This memo covers 7 films that contain antimony. Their surface energy, work function and density of states near the Fermi level were calculated with GPAW using PBE, and the results are tabulated below.

```
crystal         crystal structure    film  surface energy (J/m²)  work function (eV)  DOS within 0.2 eV of the Fermi level (states/eV per atom)
Ga2Ni3Sb2(110)               C2/m   7.3 Å                   0.99               4.414                                                       0.51
MnSb(10-10)             NiAs type  14.2 Å                   0.81               4.571                                                       0.59
SrCu2Sb2(100)              P4/nmm   6.9 Å                   0.56               4.087                                                       0.42
PdBiSb(100)                   P-1   8.0 Å                   0.55               4.460                                                       0.51
YSb(001)                rock salt  18.6 Å                   0.53               4.174                                                       0.12
ScSb(001)               rock salt  17.6 Å                   0.53               4.310                                                       0.18
GaSb(100)                   I-4m2  16.6 Å                   0.32               4.226                                                       0.44
```

The largest work function belongs to MnSb(10-10) (4.571 eV) and the smallest to SrCu2Sb2(100) (4.087 eV). Crystals whose work function is larger mostly show a higher density of states near the Fermi level as well. Compare YSb(001) with SrCu2Sb2(100): work function 4.174 eV against 4.087 eV, density of states near the Fermi level 0.12 states/eV per atom against 0.42 states/eV per atom. Here the larger work function comes with a lower density of states near the Fermi level, contrary to the tendency.